A look at formation energy and effective hole mass in crystals that contain selenium

None of the numbers below were measured. The formation energy and effective hole mass of these 8 crystals that contain selenium were calculated with PBE in GPAW.

<table>
<tr><th>crystal</th><th>structure</th><th>formation energy (eV/atom)</th><th>hole mass (mₑ)</th></tr>
<tr><td>Sc2Se3</td><td>R-3c</td><td>-1.6724</td><td>0.301</td></tr>
<tr><td>Zn5Te3Se2</td><td>Cm</td><td>-0.5510</td><td>0.190</td></tr>
<tr><td>Li3PSe3S</td><td>Cm</td><td>-0.8092</td><td>1.114</td></tr>
<tr><td>Mg2Pb4SeS5</td><td>P3m1</td><td>-0.6874</td><td>1.240</td></tr>
<tr><td>SnPb4Te4Se</td><td>Imm2</td><td>-0.3976</td><td>0.105</td></tr>
<tr><td>Na2Bi2Te3Se</td><td>Imm2</td><td>-0.5298</td><td>0.277</td></tr>
<tr><td>Cd6Te5Se</td><td>P31m</td><td>-0.4824</td><td>0.160</td></tr>
<tr><td>Na3PSe4</td><td>P-42_1c</td><td>-0.7602</td><td>0.813</td></tr>
</table>

Here formation energy and effective hole mass pull in opposite directions. Where the formation energy is higher, the effective hole mass is usually smaller. Not every crystal fits. Mg2Pb4SeS5 has a formation energy of -0.6874 eV/atom and Sc2Se3 one of -1.6724 eV/atom, so the formation energy of Mg2Pb4SeS5 is higher. Yet the effective hole mass of Mg2Pb4SeS5 is larger: 1.240 mₑ against 0.301 mₑ. Of all the crystals here, SnPb4Te4Se has the highest formation energy (-0.3976 eV/atom) and Sc2Se3 the lowest (-1.6724 eV/atom). Split the table in two. The 4 crystals that contain tellurium average -0.4902 eV/atom in formation energy, the others -0.9823 eV/atom.